## Formation energy, density and volume per atom of crystals of space group P-4m2, calculated values

The table lists the formation energy, density and volume per atom of 10 crystals of space group P-4m2, calculated with LDA in VASP 6.6.1. Mean atomic mass is included as a quantity fixed by the formula, independent of the calculations.

\begin{tabular}{lrrrr}
\hline
crystal & formation energy (eV/atom) & density (g/cm³) & mean atomic mass (u) & volume per atom (Å³) \\
\hline
CsGaCuAs2 & -0.19 & 5.26 & 83.2 & 26.2 \\
RbGaCuAs2 & -0.19 & 4.88 & 73.7 & 25.1 \\
In6AsP5 & -0.21 & 5.04 & 76.6 & 25.2 \\
Nb6AuIr & -0.27 & 11.61 & 118.3 & 16.9 \\
Ga6AsP5 & -0.40 & 4.48 & 54.0 & 20.0 \\
Al6AsP5 & -0.58 & 2.64 & 32.6 & 20.5 \\
NiPdPt2Si2 & -0.67 & 11.87 & 101.9 & 14.3 \\
La2Pd3Pt3 & -0.82 & 13.91 & 147.8 & 17.6 \\
Ba2Sr4SnPbO2 & -1.64 & 5.91 & 98.3 & 27.6 \\
Hf3NbO8 & -3.68 & 10.06 & 63.0 & 10.4 \\
\hline
\end{tabular}

- A higher density is, for the most part, accompanied by a higher mean atomic mass.
- The tendency does not hold for Hf3NbO8 compared with CsGaCuAs2. Although the density of Hf3NbO8 is higher, 10.06 g/cm³ as opposed to 5.26 g/cm³, its mean atomic mass of 63.0 u is lower than the 83.2 u of CsGaCuAs2.
- The atoms of CsGaCuAs2 take up more room than those of Hf3NbO8, at 26.2 Å³ against 10.4 Å³ per atom. This accounts for the lower density of CsGaCuAs2, even though its atoms are heavier on average.
- Of the crystals listed, 5 contain arsenic. Their mean density is 4.46 g/cm³, while that of the others is 10.67 g/cm³.
- The group series Al6AsP5 2.64 g/cm³, Ga6AsP5 4.48 g/cm³, In6AsP5 5.04 g/cm³ shows a steady increase in density from each member to the next.
- Of all entries, the density is highest for La2Pd3Pt3, at 13.91 g/cm³, and lowest for Al6AsP5, at 2.64 g/cm³.